Using VASP 6.6.1 at the PBE level, I obtained the volume per atom and net spin moment per atom of 10 crystals of space group Cmcm that contain boron, as listed below. Unlike the other columns, the mean atomic mass comes from the formula and not from any calculation.

\begin{tabular}{lrrr}
\hline
crystal & volume per atom (Å³) & net moment per atom (μB) & mean atomic mass (u) \\
\hline
CrCo2BSb & 12.60 & 0.63 & 60.49 \\
VFe2BP & 10.57 & 0.48 & 40.88 \\
LuMn2SiB & 13.72 & 0.41 & 64.75 \\
MnW3B2C & 10.41 & 0.14 & 91.44 \\
TaFeB3 & 8.76 & 0.11 & 53.84 \\
Nb3Co4B7 & 9.36 & 0.03 & 42.15 \\
Nb3FeCo3B7 & 9.35 & 0.00 & 41.93 \\
Ti2NiB2 & 10.55 & 0.00 & 35.21 \\
Cr2B2C & 7.77 & 0.00 & 27.52 \\
Cr3PtB2C & 9.63 & 0.00 & 54.96 \\
\hline
\end{tabular}

Nearly the same volume per atom does not mean the same net spin moment per atom here: VFe2BP has 10.57 Å³ and 0.48 μB, Ti2NiB2 has 10.55 Å³ and 0.00 μB. Crystals with a larger volume per atom mostly have a larger net spin moment per atom as well. One counterexample is Ti2NiB2 compared with TaFeB3. Its volume per atom is larger (10.55 Å³ versus 8.76 Å³), while its net spin moment per atom is smaller (0.00 μB versus 0.11 μB).

Calculations of this kind do not show whether all of these crystals can be made, and some exist only on paper.